**Crystals of space group Fm-3m that contain arsenic: density and lattice parameter a**

This table brings together 6 crystals of space group Fm-3m that contain arsenic and reports their density and lattice parameter a, which we compute with SevenNet-l3i5 in SevenNet 0.13.0.

```
crystal    density (g/cm³)  a (Å)
TaPb2AsO6              9.0  8.261
GeAsO3                 5.5  7.778
SnAsO3                 6.3  7.987
PbAsO3                 8.5  8.018
CaAsO3                 4.5  7.824
Li3As                  2.8  6.126
```

The lattice parameter a ranges from 6.126 Å for Li3As to 8.261 Å for TaPb2AsO6. As a rule, the crystals with the larger lattice parameter a also show the higher density.

Compare CaAsO3 with GeAsO3: the lattice parameter a of CaAsO3, 7.824 Å, exceeds that of GeAsO3, 7.778 Å, yet the density of CaAsO3, 4.5 g/cm³, is lower than the 5.5 g/cm³ of GeAsO3. The lattice parameter a climbs step by step as one element descends its group: GeAsO3 7.778 Å, SnAsO3 7.987 Å, PbAsO3 8.018 Å.